Calculated effective electron mass and band gap for crystals that contain sulfur

The following table covers 11 crystals that contain sulfur and gives their effective electron mass and band gap as calculated with GLLB-SC in GPAW. Before these runs, r2SCAN relaxes each crystal structure. The mean atomic mass does not come from the calculations. It follows directly from the formula.

```
crystal    structure  electron mass (mₑ)  mean atomic mass (u)  band gap (eV)
BiSI            Pnma                0.41                122.65           3.30
SrSeS           Cmmm                0.74                 66.22           2.10
YTlS2           R-3m                0.96                 89.35           2.82
Mg3Se2S       Cmc2_1                0.26                 43.82           5.37
Cu2S           Pn-3m                0.30                 53.05           3.88
Sn2SeS3         Imm2                0.42                 68.76           1.60
TlBiS2          R-3m                0.22                119.37           1.27
ZrSnTeS3          P2                0.66                 72.29           2.41
MgPbS2          P3m1                0.59                 73.91           2.57
GeSeS     I2_12_12_1                0.72                 61.22           3.24
Y2CdS4        spinel                0.27                 59.78           2.52
```

We see no clear trend linking the mean atomic mass to the effective electron mass in these data. YTlS2 has the largest effective electron mass in the table, at 0.96 mₑ, and TlBiS2 the smallest, at 0.22 mₑ.